Below are 14 films with (0001) faces with their electron affinity, band gap and ionisation energy. All values were calculated with PBEsol in VASP 6.6.1. These calculations start from structures relaxed earlier with PBE.

| crystal | crystal structure | film | electron affinity (eV) | band gap (eV) | ionisation energy (eV) |
|---|---|---|---|---|---|
| Al2O3(0001) | R-3c | 6.6 Å | 2.0 | 4.91 | 6.90 |
| Sc2O3(0001) | R-3c | 7.2 Å | 3.5 | 4.73 | 8.28 |
| LaCl3(0001) | P6_3/m | 8.8 Å | 3.5 | 3.70 | 7.20 |
| SiO2(0001) | P3_221 | 7.4 Å | 5.0 | 3.47 | 8.47 |
| GeO2(0001) | – | 10 Å, O at the surface | 5.1 | 3.23 | 8.29 |
| ScAl2N3(0001) | P-3m1 | 12.7 Å | 1.4 | 2.70 | 4.14 |
| SnO2(0001) | P3_221 | 8.5 Å | 5.8 | 1.74 | 7.55 |
| Sn3N4(0001) | P6_3/m | 3.5 Å | 5.0 | 1.13 | 6.11 |
| Ge5S4O6(0001) | – | 10 Å, S at the surface | 4.4 | 1.11 | 5.46 |
| Li3Bi(0001) | P6_3/mmc | 8.5 Å | 2.2 | 0.93 | 3.11 |
| Rh2O3(0001) | R-3c | 14.0 Å | 4.6 | 0.41 | 5.00 |
| Rh2S3(0001) | R-3c | 10.6 Å | 4.9 | 0.35 | 5.26 |
| K3P(0001) | P6_3/mmc | 20.3 Å | 1.9 | 0.23 | 2.11 |
| TlMo3Te3(0001) | P6_3/m | 9.2 Å | 4.3 | 0.18 | 4.52 |

The band gap ranges from 0.18 eV for TlMo3Te3(0001) up to 4.91 eV for Al2O3(0001). There is a general tendency for the ionisation energy to be higher where the band gap is larger. There are exceptions, such as Al2O3(0001) compared with GeO2(0001). The band gap is larger for Al2O3(0001), at 4.91 eV rather than 3.23 eV, and yet the ionisation energy is lower, at 6.90 eV rather than 8.29 eV. Averaged over the 7 crystals that contain oxygen, the band gap is 2.80 eV. For the others it is 1.32 eV.